## The formation energy, mean nearest-neighbour distance and density of crystals of four elements

The table lists the formation energy, mean nearest-neighbour distance and density of 12 crystals of four elements, calculated with PET-OMAD-S in UPET 0.3.1.

\begin{tabular}{lrrrr}
\hline
crystal & structure & formation energy (eV/atom) & mean nearest-neighbour distance (Å) & density (g/cm³) \\
\hline
Al2GaInN4 & Aem2 & -0.86 & 1.931 & 5.170 \\
Ti3MoSi2C6 & C2 & 0.03 & 1.942 & 4.237 \\
Nb2WCN2 & P3m1 & -0.90 & 2.187 & 10.708 \\
ZnAl4CdSe8 & C2 & -0.78 & 2.422 & 4.459 \\
Na4Au2CS & Amm2 & -0.12 & 2.446 & 5.702 \\
MgAlInS4 & Imma & -1.03 & 2.454 & 3.420 \\
Pd2Ir2SiGe & P3m1 & -0.38 & 2.470 & 13.347 \\
MgSiSbAs & I2\_12\_12\_1 & -0.13 & 2.495 & 3.921 \\
Ba2TiVS6 & P-3m1 & -1.59 & 2.560 & 4.408 \\
Mg2HfGeSe6 & R3 & -0.86 & 2.602 & 5.589 \\
Al2Ga2InSb5 & Cm & -0.11 & 2.668 & 5.095 \\
TiAlAgIr & F-43m & -0.52 & 2.686 & 10.433 \\
\hline
\end{tabular}

The density does not follow the mean nearest-neighbour distance in any evident manner here.